**Crystals of three elements and their calculated density, formation energy and volume per atom**

Table 1 gives calculated values of density, formation energy and volume per atom for 16 crystals of three elements. The calculations used SevenNet-0 and were run in SevenNet 0.13.0. Unlike the other columns, the mean atomic mass comes from the formula alone.

```
crystal           mean atomic mass (u)  density (g/cm³)  formation energy (eV/atom)  volume per atom (Å³)
MgSiO3 (R3c)                        20              3.9                       -2.62                  8.62
GaBN2 (P3m1)                        27              5.2                       -0.49                  8.70
YAl3O6 (R3)                         27              4.5                       -3.10                  9.89
AlIn6N7 (C2/m)                      58              7.6                        0.10                 12.65
TaNbO5 (Pm)                         51              5.9                       -2.72                 14.28
KNbO3 (C2/m)                        36              3.7                       -2.40                 16.32
Bi4N3F3 (C2/m)                      93              8.8                       -0.62                 17.63
Ti2SiO6 (C2)                        24              2.2                       -2.98                 18.07
Mg6HgSn (P4/mmm)                    58              4.4                       -0.13                 22.08
Cd2SeS (P4/mmm)                     84              6.2                       -0.48                 22.37
MgGeAs2 (I-42d)                     62              4.0                       -0.29                 25.53
Ga3SbAs2 (Cm)                       80              5.2                       -0.26                 25.64
Al2PBr (Pmn2_1)                     41              2.5                       -0.42                 27.13
Pb4SeS3 (Pm-3m)                    125              7.5                       -0.54                 27.85
GaInSb2 (P-4m2)                    107              5.3                       -0.12                 33.28
Ba3Cd2Sb4 (C2/m)                   125              5.7                       -0.82                 36.47
```

The data show a tendency for the mean atomic mass and the density to move together. A crystal with a higher mean atomic mass mostly has a higher density. A counterexample is found in GaInSb2 and AlIn6N7. With 107 u against 58 u, GaInSb2 has the higher mean atomic mass. With 5.3 g/cm³ against 7.6 g/cm³, its density is still lower than that of AlIn6N7. The atoms of GaInSb2 are heavier, yet it is the less dense of the two. They take up more room, with a volume per atom of 33.28 Å³ against 12.65 Å³ for AlIn6N7. This accounts for the difference, since density is mean atomic mass over volume per atom. A mean density of 7.2 g/cm³ is found for the 3 crystals that contain nitrogen. The other crystals give a mean of 4.7 g/cm³. Across the table, the density is highest for Bi4N3F3 and lowest for Ti2SiO6. The two values are 8.8 g/cm³ and 2.2 g/cm³.